The values below are calculated with r2SCAN+rVV10 in VASP 6.6.1 and cover the minimum direct gaps of 11 crystals that contain germanium. The calculations start from structures relaxed with rev-vdW-DF2. The mean atomic mass is fixed by the formula and needs no calculation.

| crystal | structure | minimum direct gap (eV) | mean atomic mass (u) |
|---|---|---|---|
| MgGe2SnO4 | I4mm | 1.65 | 44.0 |
| ZnGe2SnO4 | I4mm | 1.53 | 49.2 |
| MgGeSn2O4 | Cm | 1.33 | 49.8 |
| ScGe2SbS5 | P3m1 | 0.91 | 52.5 |
| Sc2Ge2Se2S3 | P3m1 | 1.05 | 54.4 |
| Sc2Ge2Se5 | P-3m1 | 0.96 | 70.0 |
| GePbSeS | Pmn2_1 | 0.62 | 97.7 |
| Ge2Sb2Te5 | R3m | 0.20 | 114.1 |
| GeSb2Te4 | R-3m | 0.23 | 118.1 |
| GeBiSbTe4 | C2/m | 0.51 | 130.5 |
| Ge2Bi2Te5 | R3m | 0.38 | 133.5 |

Crystals with a higher mean atomic mass tend to have a smaller minimum direct gap, although the trend is not strict. GeBiSbTe4 departs from this trend: its mean atomic mass is higher than that of Ge2Sb2Te5 (130.5 u against 114.1 u), yet its minimum direct gap is larger (0.51 eV against 0.20 eV). MgGe2SnO4 has the largest minimum direct gap in the table (1.65 eV), and Ge2Sb2Te5 has the smallest minimum direct gap (0.20 eV).